Listed below are 14 crystals that contain copper. For each, the density, formation energy, volume per atom and density of states near the Fermi level were obtained by calculation with PBE in VASP.

```
crystal            density (g/cm³)  formation energy (eV/atom)  volume per atom (Å³)  DOS within 0.2 eV of the Fermi level (states/eV per atom)
Al3NiCu (P-3m1)              4.688                       -0.43                 14.39                                                        0.2
Na2NbCuO4 (P-6m2)            3.994                       -1.65                 13.84                                                        0.2
AlCu (Cmmm)                  5.396                       -0.05                 13.93                                                        0.3
Cd2CuAg (P4/mmm)             9.166                        0.00                 17.95                                                        0.3
Cu3Ge (Pmmn)                 8.443                       -0.01                 12.94                                                        0.3
Cu6SnSb (P4/mmm)             8.714                        0.06                 14.81                                                        0.3
In2Cu3Ag3 (Pmm2)             9.173                        0.04                 16.83                                                        0.3
NiCuAg4Sn2 (Pmm2)            9.373                        0.04                 17.52                                                        0.4
Sr2CuWO6 (Fm-3m)             6.716                       -2.23                 12.82                                                        0.4
Zn2CdCuO4 (P3m1)             5.786                       -1.02                 13.30                                                        0.5
AlCu2Ru (R-3m)               8.176                       -0.15                 12.96                                                        0.6
Cu5Ir (R-3m)                10.424                        0.39                 13.54                                                        0.6
TiAlCoCu (P4mm)              6.236                       -0.36                 13.14                                                        0.7
AlNiCuIr (R3m)              11.108                       -0.21                 12.76                                                        0.8
```

The highest density in the table belongs to AlNiCuIr, with 11.108 g/cm³, and the lowest to Na2NbCuO4, with 3.994 g/cm³. A higher formation energy goes, as a rule, with a higher density.

An exception is Cu6SnSb compared with AlNiCuIr. Although Cu6SnSb has the higher formation energy, 0.06 eV/atom against -0.21 eV/atom, its density of 8.714 g/cm³ is lower than the 11.108 g/cm³ of AlNiCuIr. Another case of this kind concerns Al3NiCu and Sr2CuWO6. Although the formation energy of Al3NiCu (-0.43 eV/atom) is higher than that of Sr2CuWO6 (-2.23 eV/atom), the density of Al3NiCu, 4.688 g/cm³, is lower than the 6.716 g/cm³ found for Sr2CuWO6. The mean density is 5.499 g/cm³ over the 3 crystals that contain oxygen and 8.263 g/cm³ over the remaining ones.